Below are the mean nearest-neighbour distance and density of states near the Fermi level of 14 crystals of space group P2_1/m. They were calculated with PBEsol. The program was Quantum ESPRESSO 7.5. The mean atomic mass is fixed by the composition. It was not calculated.

```
crystal   mean nearest-neighbour distance (Å)  mean atomic mass (u)  DOS within 0.2 eV of the Fermi level (states/eV per atom)
CoRuB2                                   2.02                    45                                                      0.854
ZrNb                                     2.83                    92                                                      1.454
PtIrSiGe                                 2.42                   122                                                      0.152
HfNb                                     2.83                   136                                                      1.343
ScVB2                                    2.06                    29                                                      0.622
FeCoB2                                   1.95                    34                                                      0.655
PdPtSiGe                                 2.44                   101                                                      0.255
TaNb                                     2.82                   137                                                      1.340
RuMo3                                    2.64                    97                                                      0.925
ZrHfCN                                   2.28                    74                                                      0.254
PdPtGe2                                  2.49                   112                                                      0.261
NbW                                      2.75                   138                                                      0.622
Mo2SbS2                                  2.44                    76                                                      0.323
TiPdSi2                                  2.42                    53                                                      0.341
```

Compare PdPtSiGe with TiPdSi2. Their mean nearest-neighbour distance is close, at 2.44 Å and 2.42 Å. Their mean atomic mass is clearly different, at 101 u and 53 u. Crystals with a larger mean nearest-neighbour distance mostly have a higher mean atomic mass as well. ZrNb and PtIrSiGe go against this tendency. The mean nearest-neighbour distance of ZrNb is larger, at 2.83 Å against 2.42 Å. Yet its mean atomic mass is lower, at 92 u against 122 u. Likewise, HfNb has a larger mean nearest-neighbour distance than NbW, with 2.83 Å against 2.75 Å. Despite this, the mean atomic mass of HfNb is lower than that of NbW, with 136 u against 138 u.